For 18 films with (010) faces, we calculated the electron affinity, ionisation energy and mean nearest-neighbour distance with PBE, using VASP 6.6.1, and collect the results here.

| crystal | crystal structure | film | electron affinity (eV) | ionisation energy (eV) | mean nearest-neighbour distance (Å) |
|---|---|---|---|---|---|
| Ca4AsPI2(010) | C2/m | 4.4 Å | 2.5 | 4.018 | 2.84 |
| AlAuC2N4(010) | C2/m | 6.3 Å | 2.6 | 6.082 | 1.41 |
| Sc3In2N5(010) | Immm | 9.2 Å | 2.7 | 3.999 | 2.24 |
| Sc4InN5(010) | Immm | 4.6 Å | 2.8 | 3.866 | 2.17 |
| Sc5InN6(010) | C2/m | 9.7 Å | 2.9 | 3.622 | 2.13 |
| YSc4N5(010) | Immm | 9.2 Å | 3.3 | 3.393 | 2.22 |
| BiSbTe2Se(010) | Cm | 4.2 Å | 3.6 | 5.036 | 2.74 |
| InSb3Te4Se2(010) | Cm | 4.2 Å | 3.7 | 5.063 | 2.68 |
| Ga4SbAs2P(010) | Cm | 8.2 Å | 3.9 | 4.923 | 2.45 |
| GaAlN2(010) | Cm | 4.8 Å | 3.9 | 5.446 | 1.85 |
| Ga3SbP2(010) | Imm2 | 12.2 Å | 4.0 | 4.545 | 2.43 |
| Al2InSb3(010) | Imm2 | 20.2 Å | 4.0 | 4.687 | 2.72 |
| ZnBi(010) | Pbca | 8.1 Å | 4.0 | 4.306 | 2.74 |
| Cd3TeSeS(010) | Cm | 8.8 Å | 4.2 | 5.662 | 2.60 |
| Cd3HgSe2S2(010) | Cm | 8.6 Å | 4.4 | 5.792 | 2.56 |
| In2O3(010) | Pbcn | 5.6 Å | 5.7 | 6.259 | 2.11 |
| GeSnO4(010) | P2_1/c | 4.7 Å | 6.2 | 8.155 | 1.89 |
| LiCoF4(010) | P2_1/c | 7.2 Å | 7.5 | 7.625 | 1.86 |

Of all entries, LiCoF4(010) has the largest electron affinity, at 7.5 eV, and Ca4AsPI2(010) the smallest, at 2.5 eV. Looking across the table, ionisation energy and electron affinity mostly move together, a higher ionisation energy usually meaning a larger electron affinity. Compare AlAuC2N4(010) and ZnBi(010): AlAuC2N4(010) has the higher ionisation energy, 6.082 eV against 4.306 eV, yet its electron affinity of 2.6 eV is smaller than the 4.0 eV found for ZnBi(010). Mean electron affinity: 3.0 eV for the 6 crystals that contain nitrogen, 4.5 eV for the others.